**Values of density and mean nearest-neighbour distance for a set of crystals that contain arsenic**

For 13 crystals that contain arsenic, I calculated the density and mean nearest-neighbour distance with MACE-MPA-0 in MACE, and the results are in the table below. Unlike the other columns, the mean atomic mass is simply worked out from the formula.

```
crystal	density (g/cm³)	mean nearest-neighbour distance (Å)	mean atomic mass (u)
Mg2AsI (R3m)	3.2	2.60	62.6
Ca3VAs2C (P-6m2)	3.6	2.59	47.6
Al3Sb3AsP5 (Pmm2)	3.7	2.45	56.3
Sr3CaAs2H2 (Fmmm)	3.7	2.66	56.8
ScAs (NiAs type)	4.6	2.78	59.9
Ga4As3P (Pc)	4.8	2.43	66.8
AlGa7Sb3As5 (Cm)	5.0	2.52	78.4
Ga3As2N (Imm2)	5.4	2.16	62.2
In4Sb3As (Amm2)	5.4	2.78	112.4
In3SbAsN (Cm)	5.9	2.39	92.5
SrCu2As2 (I4/mmm)	6.3	2.64	72.9
Bi3SbAsClO4 (Cm)	7.8	2.35	92.3
Ga2Rh5As (Pbam)	10.6	2.47	91.1
```

Broadly speaking, a crystal with a higher mean atomic mass also has a higher density, but the pattern is not strict. In4Sb3As doesn't follow this. Its mean atomic mass is higher than that of Ga2Rh5As (112.4 u against 91.1 u), yet its density, 5.4 g/cm³, is lower than the 10.6 g/cm³ of Ga2Rh5As. Because density is mean atomic mass over volume per atom, the larger volume per atom of In4Sb3As (34.53 Å³, against 14.32 Å³ for Ga2Rh5As) outweighs its heavier atoms. That is why In4Sb3As is the less dense one. For In3SbAsN and Ga2Rh5As, a similar mean atomic mass (92.5 u, 91.1 u) goes with a clearly different density (5.9 g/cm³, 10.6 g/cm³).